**Volume per atom, formation energy and density of crystals that contain selenium from calculation**

We calculated the volume per atom, formation energy and density of 10 crystals that contain selenium with HSE06 in the unnamed code, and the table collects the results. The mean atomic mass needs no calculation beyond the formula itself.

```
crystal            volume per atom (Å³)  formation energy (eV/atom)  mean atomic mass (u)  density (g/cm³)
HgPb3Se4 (P-43m)                   37.4                     -0.3412                 142.3              6.3
Pb2Se3S (R-3m)                     28.8                     -0.0042                 113.9              6.6
Sn5PbSe6 (C2/m)                    27.4                     -0.4264                 106.2              6.4
Sn4Se7S (R3m)                      26.7                     -0.3844                  88.3              5.5
ZnCu2PbSe4 (I-4)                   24.1                     -0.4333                  89.4              6.2
Al2Ag2SeS3 (C2)                    22.2                     -0.8704                  55.6              4.2
Al2Au2SeS3 (C2)                    21.7                     -0.6935                  77.9              6.0
Al2Cu2SeS3 (C2)                    19.4                     -0.9405                  44.5              3.8
Zn2SeS (C2/m)                      17.7                     -0.5908                  60.4              5.7
AlGaCu2Se2O2 (C2)                  16.9                     -1.0841                  51.7              5.1
```

Among these crystals, Al2Cu2SeS3 has the lowest density, 3.8 g/cm³, while that of Pb2Se3S is highest, 6.6 g/cm³. The density and the mean atomic mass tend to rise together: a higher density usually means a higher mean atomic mass.

For Pb2Se3S and HgPb3Se4, the density is 6.6 g/cm³ and 6.3 g/cm³, and the mean atomic mass is 113.9 u and 142.3 u. Here the crystal with the higher density has the lower mean atomic mass, against the tendency. More room per atom makes HgPb3Se4 less dense than Pb2Se3S. The volume per atom is 37.4 Å³ for HgPb3Se4 and 28.8 Å³ for Pb2Se3S, and this more than offsets the higher mean atomic mass of HgPb3Se4. Of the crystals listed, 4 contain aluminium. Their mean density is 4.8 g/cm³, compared with 6.1 g/cm³ for the others. Along Al2Cu2SeS3 3.8 g/cm³, Al2Ag2SeS3 4.2 g/cm³, Al2Au2SeS3 6.0 g/cm³, where one element is replaced by the next in its group, the density grows step by step.